Listed here are 14 crystals that contain cadmium together with their formation energy, volume per atom, transverse speed of sound and longitudinal speed of sound, as calculated in SevenNet 0.13.0 at the SevenNet-l3i5 level.

| crystal | formation energy (eV/atom) | volume per atom (Å³) | transverse speed of sound (km/s) | longitudinal speed of sound (km/s) |
|---|---|---|---|---|
| Zn3CdO4 (Cm) | -1.310 | 13.48 | 2.32 | 5.28 |
| Mg2Zn4CdSnO8 (P1) | -1.579 | 13.62 | 1.99 | 5.01 |
| Cd4TeSe3 (P3m1) | -0.575 | 31.54 | 1.52 | 3.25 |
| Sr5CdO6 (Pmmm) | -2.443 | 16.95 | 3.04 | 5.36 |
| CdSi2SnO6 (C2/c) | -2.106 | 13.37 | 2.78 | 5.35 |
| ScCd (CsCl type) | -0.303 | 22.32 | 1.73 | 3.79 |
| Cd2SeS (P3m1) | -0.628 | 28.06 | 1.73 | 3.74 |
| MnCdTe2 (P4/mmm) | -0.170 | 26.91 | 1.85 | 3.51 |
| ZnCd4O5 (R-3m) | -1.051 | 12.97 | 2.22 | 4.91 |
| CdHg4Se5 (Imm2) | -0.294 | 30.72 | 1.34 | 2.92 |
| Zn3CdHgSe5 (Imm2) | -0.583 | 26.21 | 1.74 | 3.58 |
| Cd5SeS4 (C2/m) | -0.502 | 21.47 | 2.18 | 4.22 |
| Mg2ZnCdO4 (P4/mmm) | -1.820 | 11.05 | 3.53 | 6.75 |
| ZnCdCu2O4 (P4/mmm) | -0.684 | 10.83 | 2.60 | 5.61 |

The highest formation energy here belongs to MnCdTe2 (-0.170 eV/atom), and the lowest to Sr5CdO6 (-2.443 eV/atom). As a rule, though not always, a higher formation energy comes with a lower longitudinal speed of sound. ZnCdCu2O4 does not follow this pattern: its formation energy is higher than that of Mg2Zn4CdSnO8 (-0.684 eV/atom against -1.579 eV/atom), yet its longitudinal speed of sound is higher (5.61 km/s against 5.01 km/s). Among the 7 crystals that contain oxygen, the formation energy averages -1.570 eV/atom. Among the remaining crystals it averages -0.436 eV/atom.